The values of mean nearest-neighbour distance, density and band gap shown here for 13 crystals of space group I4_1/amd that contain oxygen were obtained from calculations with PBE, run in Quantum ESPRESSO 7.5.

```
crystal	mean nearest-neighbour distance (Å)	density (g/cm³)	band gap (eV)
ScPO4	1.6594	3.6	4.5
ScAsO4	1.8009	4.2	3.5
YAsO4	1.8282	4.6	3.6
BiVO4	1.8408	6.1	2.7
LaAsO4	1.8572	5.0	3.8
GeO2	1.8894	5.3	2.1
MnO2	1.8914	4.5	0.0
LiNiO2	1.9222	4.8	0.0
VO2	1.9228	4.2	0.0
TaBiO4	1.9532	7.8	3.0
MgO2	1.9971	2.4	0.0
LiTiO2	2.0345	4.1	0.0
CuRhO2	2.0883	7.6	0.0
```

In the series ScAsO4 3.5 eV, YAsO4 3.6 eV, LaAsO4 3.8 eV, only one element changes, moving down a group of the periodic table, and the band gap rises at each step. There is a general tendency for a larger band gap to go with a smaller mean nearest-neighbour distance. A departure from this pattern is seen for TaBiO4 and MnO2. Their band gaps are 3.0 eV and 0.0 eV, so TaBiO4 has the larger band gap, but the mean nearest-neighbour distances are 1.9532 Å and 1.8914 Å, so the mean nearest-neighbour distance of TaBiO4 is larger.

The band gaps obtained with PBE are usually somewhat smaller than the measured ones.